We calculated the band gaps of 15 crystals of space group P3m1 that contain selenium with WC, using Elk, and collected the results in the table below. The geometries come from an earlier relaxation with PBE. We list the mean atomic mass for reference. It is taken from the formula rather than computed.

| crystal | band gap (eV) | mean atomic mass (u) |
|---|---|---|
| MgCdSeS | 1.48 | 62 |
| ZnCdSeS | 0.44 | 72 |
| ZnCd2SeS2 | 0.46 | 72 |
| MgCdSe2 | 1.15 | 74 |
| ZnCdSe2 | 0.47 | 84 |
| Cd2SeS | 0.52 | 84 |
| Zn2TeSe | 0.32 | 84 |
| Cd2HgSeS2 | 0.00 | 95 |
| Cd2Hg2SeS3 | 0.00 | 100 |
| ZnCdHgSe3 | 0.00 | 103 |
| ZnCd2Te2Se | 0.26 | 104 |
| CdHgSeS | 0.00 | 106 |
| Cd2HgSe3 | 0.00 | 110 |
| Cd2HgTe2Se | 0.00 | 127 |
| Hg2TeSe | 0.00 | 152 |

As a rule of thumb for this table, the larger the band gap, the lower the mean atomic mass, although the trend is not strict. For Cd2SeS against ZnCdSeS it works the other way: the larger band gap belongs to Cd2SeS (0.52 eV against 0.44 eV), but the mean atomic mass of Cd2SeS is higher (84 u against 72 u). The same happens with ZnCd2Te2Se and Cd2HgSeS2. The band gap of ZnCd2Te2Se, at 0.26 eV, is larger than the 0.00 eV of Cd2HgSeS2, but the mean atomic mass of ZnCd2Te2Se is higher, at 104 u against 95 u. On average, the band gap is 0.00 eV for the 7 crystals that contain mercury and 0.64 eV for all others.

Keep in mind that these calculations say nothing about whether each crystal can actually be made. Some are known only on paper.